### Calculated density of states near the Fermi level and work function of films with (100) faces

For 10 films with (100) faces, the density of states near the Fermi level and work function were calculated with PBE using CP2K. The results are given in the table below. Structural relaxation had been carried out beforehand with PBEsol, and those structures were used without change.

```
crystal,crystal structure,film,DOS within 0.2 eV of the Fermi level (states/eV per atom),work function (eV)
TiTaSi2(100),Immm,5.3 Å,0.789,4.26
RuO2(100),rutile,8.9 Å,0.556,5.62
PtRu3(100),Imm2,8.1 Å,1.490,4.76
CaNi2P2(100),I4/mmm,7.7 Å,0.502,3.94
TiTa(100),Cmmm,9.7 Å,1.525,3.52
NiPdSi2(100),Pmn2_1,6.8 Å,0.400,4.69
BaSi(100),Cmcm,9.9 Å,0.703,2.56
TiRuMo2N2(100),Imm2,8.3 Å,0.577,4.02
NbVS4(100),Cmmm,8.2 Å,0.891,5.19
TiSi2(100),Fddd,4.8 Å,0.607,3.94
```

A comparison of the work function with the density of states near the Fermi level revealed no systematic connection for these crystals. The largest work function in the set belonged to RuO2(100), at 5.62 eV, while BaSi(100) had the smallest work function, at 2.56 eV.